Crystals of three elements, calculated band gaps

The table lists band gaps for 8 crystals of three elements, calculated with LDA in VASP. The underlying structures come from a prior relaxation with PBE. The mean atomic mass column follows directly from each formula and was not calculated.

\begin{tabular}{lrrr}
\hline
crystal & structure & band gap (eV) & mean atomic mass (u) \\
\hline
ZrHfO4 & C2/m & 3.97 & 56 \\
GaAlP2 & R3m & 1.47 & 40 \\
Al3BiO6 & Cm & 1.44 & 39 \\
Al3As2P & I-4m2 & 1.38 & 44 \\
NiPdSn2 & Pmc2\_1 & 0.00 & 101 \\
Ni3Cu3Sn2 & R-3m & 0.00 & 76 \\
HfTiSi4 & Amm2 & 0.00 & 56 \\
MnRuAs & P-62m & 0.00 & 77 \\
\hline
\end{tabular}

A higher mean atomic mass generally goes with a smaller band gap in this set. Against this tendency, ZrHfO4 has a higher mean atomic mass than Al3BiO6 (56 u against 39 u) and still a larger band gap (3.97 eV against 1.44 eV).